## Values of minimum direct gaps in a set of crystals of space group R3m

We calculated the minimum direct gaps of 17 crystals of space group R3m with mBJ, using VASP 6.6.1, and list them in the following table. The structures had been relaxed with r2SCAN before these calculations. The mean atomic mass is taken from the formulas. It is not an output of the calculations.

```
crystal      mean atomic mass (u)  minimum direct gap (eV)
MgZnO2                         30                    3.447
ScAlO3                         24                    5.632
ScGe3H3O6                      28                    3.113
MgHgTeSe                      108                    0.817
RbGeI3                        108                    1.143
MgGaInO4                       39                    4.319
ZnCdO2                         52                    1.684
NaGeI3                         95                    1.394
KGeI3                          98                    1.289
Al4As3P                        45                    2.819
ZrHf2Ge2O10                    50                    3.664
ZnS                            49                    3.750
Al5B2N7                        18                    5.269
CsIO3                          62                    3.960
Sc2AlIn2N5                     42                    2.503
Zn3Cd2Se2S3                    68                    2.716
Zn5Se4S                        67                    2.858
```

The minimum direct gap is largest for ScAlO3, at 5.632 eV, and smallest for MgHgTeSe, at 0.817 eV. The mean atomic mass is usually lower where the minimum direct gap is larger. Exceptions exist. One is CsIO3, whose minimum direct gap of 3.960 eV is larger than the 2.503 eV of Sc2AlIn2N5, while its mean atomic mass of 62 u is higher than the 42 u of Sc2AlIn2N5.